## Table of densities of states near the Fermi level for crystals of space group P6_3/mmc

This table contains 8 crystals of space group P6_3/mmc with their densities of states near the Fermi level, calculated with r2SCAN+rVV10 in VASP. Input structures: relaxed with PBEsol. Mean atomic masses are obtained from the formulas and are independent of the calculations.

```
crystal,DOS within 0.2 eV of the Fermi level (states/eV per atom),mean atomic mass (u)
Nb2AlC,0.365,56
NiPdGe,0.572,79
NaSb,0.675,72
Ta2AlC,0.306,100
WN,0.289,99
Cr2GaC,0.701,46
MoN,0.350,55
Ti2CS,0.236,35
```

No clear dependence of density of states near the Fermi level on mean atomic mass is apparent in these data. Density of states near the Fermi level: maximum 0.701 states/eV per atom for Cr2GaC, minimum 0.236 states/eV per atom for Ti2CS.